Table of densities for crystals that contain ruthenium

The 11 crystals that contain ruthenium in this table are compared by densities. The calculations used PBE and were run in the unnamed plane-wave code. The mean atomic mass is obtained from the formula alone and is not an outcome of the calculations.

| crystal | structure | density (g/cm³) | mean atomic mass (u) |
|---|---|---|---|
| IrRu4 | I4/m | 14.18 | 119.3 |
| Ir3Ru4 | Pm-3m | 13.01 | 140.1 |
| Ru3Mo2 | P-3m1 | 11.26 | 99.0 |
| TiRu4 | P2_1/m | 10.57 | 90.4 |
| ZrRuN2 | P4/mmm | 8.68 | 55.1 |
| IrRuSi3 | P3m1 | 8.08 | 75.5 |
| CoRu3Si4 | P4/mmm | 8.02 | 59.3 |
| AlRu | CsCl type | 7.85 | 64.0 |
| RuMoB4 | F-43m | 4.60 | 40.0 |
| Na2Ru | Cmmm | 3.72 | 49.0 |
| Ca3Ru2Te | P-4m2 | 3.54 | 75.0 |

No crystal in the table exceeds the density of IrRu4, which is 14.18 g/cm³, and none falls below that of Ca3Ru2Te, which is 3.54 g/cm³. As a rule, a higher density goes with a higher mean atomic mass, though not in every case. Compare ZrRuN2 (density 8.68 g/cm³, mean atomic mass 55.1 u) with Ca3Ru2Te (density 3.54 g/cm³, mean atomic mass 75.0 u). The density is higher for ZrRuN2, but the mean atomic mass is lower, contrary to the tendency. Compared with ZrRuN2, Ca3Ru2Te has heavier atoms and nevertheless a lower density. This is explained by the volume per atom, which is 35.2 Å³ for Ca3Ru2Te and 10.5 Å³ for ZrRuN2. In the ratio of mass to volume, the volume difference dominates. Among the 3 crystals that contain iridium, the density averages 11.76 g/cm³, and among the others it averages 7.28 g/cm³.

Since PBE usually overestimates volumes slightly, the densities obtained with it are slightly too low.